# Calculated maximum zone-centre phonon frequency without LO shift, volume per atom and density for crystals that contain tin

This log entry collects the maximum zone-centre phonon frequency without LO shift, volume per atom and density of 6 crystals that contain tin, calculated at the LDA level in SIESTA 5.4.2. For reference, the mean atomic mass is read off the formula rather than calculated.

```
crystal    structure  max. phonon at Γ, no LO shift (cm⁻¹)  volume per atom (Å³)  mean atomic mass (u)  density (g/cm³)
Ca3SnO         Pm-3m                                   334                 20.90                    51              4.1
Au5Sn            R32                                   164                 17.63                   184             17.3
In3Sn2          Fmmm                                   104                 25.59                   116              7.6
MgZnSn2O6         R3                                   631                 11.20                    42              6.3
SiSn6O8        F-43m                                   836                 17.59                    58              5.5
SnSe          P4/nmm                                   124                 26.17                    99              6.3
```

Of all entries, SnSe comes out with the largest volume per atom (26.17 Å³) and MgZnSn2O6 with the smallest volume per atom (11.20 Å³). There is a general tendency for a larger volume per atom to come with a lower maximum zone-centre phonon frequency without LO shift.

Not every pair follows the tendency. The volume per atom of Ca3SnO is larger than that of Au5Sn (20.90 Å³ versus 17.63 Å³), while its maximum zone-centre phonon frequency without LO shift of 334 cm⁻¹ is higher than the 164 cm⁻¹ of Au5Sn. Although Au5Sn and SiSn6O8 hardly differ in volume per atom (17.63 Å³ versus 17.59 Å³), their maximum zone-centre phonon frequency without LO shift values, 164 cm⁻¹ and 836 cm⁻¹, are clearly different.